So far, 16 crystals that contain lead have been calculated with rev-vdW-DF2 in VASP, and their band gap and formation energy are listed in the table.

| crystal | structure | band gap (eV) | formation energy (eV/atom) |
|---|---|---|---|
| SnPb3O4 | Pm | 1.65 | -1.2948 |
| PbSeO3 | P2_1/m | 2.87 | -1.1686 |
| Mg2Pb2Te2SeS | P4mm | 0.00 | -0.6778 |
| BePb4Se4S | I4mm | 0.45 | -0.4487 |
| PbSe | P6_3/mmc | 1.13 | -0.4249 |
| SnPbSe3 | P3m1 | 0.00 | -0.3671 |
| SnPbSbCl | Amm2 | 0.00 | -0.3145 |
| AlPt3Pb2I2 | Imm2 | 0.00 | -0.2297 |
| RePbSe2S2 | P3m1 | 0.00 | 0.0047 |
| GePbBiAs | R3m | 0.00 | 0.0588 |
| Mn2PbP2 | P6_3/mmc | 0.00 | 0.0850 |
| GeSn2Pb3 | P3m1 | 0.00 | 0.2251 |
| Si6Ge2PbC5 | R3m | 0.00 | 0.3786 |
| Pb3SeC | P3m1 | 0.00 | 0.4766 |
| GePb3C2 | P6_3mc | 0.00 | 1.1904 |
| SiPb4C3 | P3m1 | 0.00 | 1.2211 |

The highest formation energy in the table belongs to SiPb4C3, at 1.2211 eV/atom, and the lowest to SnPb3O4, at -1.2948 eV/atom. Looking across the table, band gap tends to fall as formation energy rises, although the trend is not strict. Against this trend, PbSe has a higher formation energy than Mg2Pb2Te2SeS (-0.4249 eV/atom and -0.6778 eV/atom), but its band gap of 1.13 eV is larger than the 0.00 eV of Mg2Pb2Te2SeS. For the rest of the table the mean formation energy is -0.3794 eV/atom, whereas the 4 crystals that contain carbon average 0.8167 eV/atom.